Crystals that contain titanium: mean nearest-neighbour distance and band gap

For 6 crystals that contain titanium, mean nearest-neighbour distance and band gap were calculated with PBE+U using SIESTA. The results are given below.

```
crystal            structure  mean nearest-neighbour distance (Å)  band gap (eV)
Ti2SnO6                 C222                                1.852          3.268
HfTi2Pb3O9              Cmm2                                2.083          2.576
ZrTiPb2O6               I4mm                                2.106          2.438
Ba2ZrTiO6              Fm-3m                                2.209          2.436
Ba3Ti2SnO9            P4/mmm                                2.193          1.708
TiSnO3      cubic perovskite                                2.146          1.430
```

Crystals with a larger mean nearest-neighbour distance mostly have a smaller band gap. Compare Ba2ZrTiO6 (mean nearest-neighbour distance 2.209 Å, band gap 2.436 eV) with TiSnO3 (mean nearest-neighbour distance 2.146 Å, band gap 1.430 eV). Here the crystal with the larger mean nearest-neighbour distance has the larger band gap. The largest value of band gap is found for Ti2SnO6, the smallest for TiSnO3. The two values are 3.268 eV and 1.430 eV. Whether each of these crystals can actually be made is not determined by such calculations. Some are known only on paper.